## Tantalum vacancies: density of states near the Fermi level and defect formation energy

This table holds 13 tantalum vacancies. Each row gives the density of states near the Fermi level and defect formation energy, calculated with PBE in Quantum ESPRESSO.

| crystal | crystal structure | defect | DOS within 0.4 eV of the Fermi level (states/eV per atom) | defect formation energy (eV) |
|---|---|---|---|---|
| Ti2Ta3NbC6 | Pm | Ta vacancy (site 1 of 3), cell of 23 atoms | 0.25 | 5.4 |
| ZrTaCN | P3m1 | Ta vacancy, cell of 35 atoms | 0.28 | 5.2 |
| TaNb3C4 | P-6m2 | Ta vacancy, cell of 31 atoms | 0.35 | 4.6 |
| ZrTa4C5 | C2/m | Ta vacancy (site 1 of 2), cell of 29 atoms | 0.25 | 4.3 |
| TaN | P-62m | Ta vacancy (3-fold site), cell of 35 atoms | 0.21 | 4.3 |
| Ta2Mo2CN3 | P3m1 | Ta vacancy (next to 6 N), cell of 31 atoms | 0.43 | 3.8 |
| Ta4C3 | R3m | Ta vacancy (site 2 of 4), cell of 27 atoms | 0.44 | 3.3 |
| TaC | P6_3/mmc | Ta vacancy, cell of 31 atoms | 0.35 | 3.2 |
| TaMoN2 | P3m1 | Ta vacancy (site 1 of 2), cell of 31 atoms | 0.42 | 3.2 |
| Ta | bcc | Ta vacancy, cell of 31 atoms | 1.22 | 2.9 |
| Ti3TaN4 | P-3m1 | Ta vacancy, cell of 31 atoms | 0.59 | 2.2 |
| TaSi2 | P6_422 | Ta vacancy, cell of 26 atoms | 0.30 | 2.0 |
| TiTaRu2 | P4/mmm | Ta vacancy, cell of 31 atoms | 0.48 | 1.0 |

The defect formation energy of the Ta vacancy in Ti2Ta3NbC6 is 5.4 eV. This is the highest value here. The lowest value belongs to the Ta vacancy in TiTaRu2, at 1.0 eV. The density of states near the Fermi level and the defect formation energy tend to move in opposite directions. A higher density of states near the Fermi level usually goes with a lower defect formation energy. An exception is the Ta vacancy in Ta4C3 against the Ta vacancy in TaSi2: the Ta vacancy in Ta4C3 has the higher density of states near the Fermi level of the two (0.44 states/eV per atom against 0.30 states/eV per atom), yet its defect formation energy of 3.3 eV is higher than that of the Ta vacancy in TaSi2 (2.0 eV). The 7 crystals that contain carbon have a mean defect formation energy of 4.3 eV. The others have a mean of 2.6 eV. We treat the defects as neutral. The energies refer to atoms exchanged with the pure elements.